Mean nearest-neighbour distance and formation energy of crystals that contain germanium

Listed: mean nearest-neighbour distance and formation energy of 15 crystals that contain germanium, computed with PBEsol in Quantum ESPRESSO.

```
crystal           mean nearest-neighbour distance (Å)  formation energy (eV/atom)
Ge5Te3Se2 (R-3m)                                 2.87                     −0.1399
SiGe (NiAs type)                                 2.60                      0.2771
CuGe (P2_13)                                     2.59                      0.1745
VMoGe4 (P2_1/m)                                  2.55                     −0.2260
Cu2Ge (Pnma)                                     2.54                      0.0372
Ir4SiGe (P-6m2)                                  2.51                     −0.1832
SiGe11 (P3m1)                                    2.44                      0.0046
NiPdGe2 (Pmn2_1)                                 2.40                     −0.3972
CdGeP2 (Amm2)                                    2.37                      0.0234
CoGe (Pnma)                                      2.31                     −0.2548
Ni2SiGe (Pmc2_1)                                 2.29                     −0.4517
TiGeO4 (I-4m2)                                   1.90                     −2.4023
NaGeNO (R3m)                                     1.86                     −0.2165
Si2GeN4 (Imma)                                   1.83                     −0.7712
GeO2 (P3_221)                                    1.75                     −1.6508
```

A larger mean nearest-neighbour distance mostly goes with a higher formation energy here. Against this trend, the formation energy of VMoGe4 (−0.2260 eV/atom) is lower than that of CdGeP2 (0.0234 eV/atom), even though the mean nearest-neighbour distance of VMoGe4 (2.55 Å) is larger than that of CdGeP2 (2.37 Å). Another exception is given by Ge5Te3Se2 and Cu2Ge. The mean nearest-neighbour distance of Ge5Te3Se2 is larger, at 2.87 Å against 2.54 Å, but its formation energy of −0.1399 eV/atom is lower than that of Cu2Ge, which is 0.0372 eV/atom.